## Calculated band gaps of crystals that contain nitrogen

For 10 crystals that contain nitrogen, the table gives the band gaps as we calculate them with PBE0@PBE, using GPAW. These calculations start from structures that we relax beforehand with rev-vdW-DF2. We take the mean atomic mass from the formula, not from the calculations.

```
crystal	structure	band gap (eV)	mean atomic mass (u)
AlB5P2N4	Cm	2.1	16.58
InB2N3	Amm2	2.2	29.74
HgAsI2N	Amm2	2.7	108.66
AlInBN3	Cmcm	3.0	32.44
AlN	P6_3/mmc	3.6	20.49
InB2N3	Fmm2	3.9	29.74
AlB2N3	Fmm2	4.7	15.10
BN	P6_3/mmc	5.5	12.41
BN	R3m	6.1	12.41
BN	wurtzite	7.3	12.41
```

Sorting the rows by mean atomic mass shows that the band gap mostly drops along the way, so a higher mean atomic mass tends to mean a smaller band gap. AlInBN3 and AlB5P2N4 go against this tendency: AlInBN3 has the higher mean atomic mass (32.44 u against 16.58 u), yet its band gap is larger, 3.0 eV against 2.1 eV. We split the table into the 3 crystals that contain indium and the others. The mean band gap is 3.0 eV for the first group and 4.6 eV for the second. The band gap is largest for BN (wurtzite), at 7.3 eV, and smallest for AlB5P2N4, at 2.1 eV.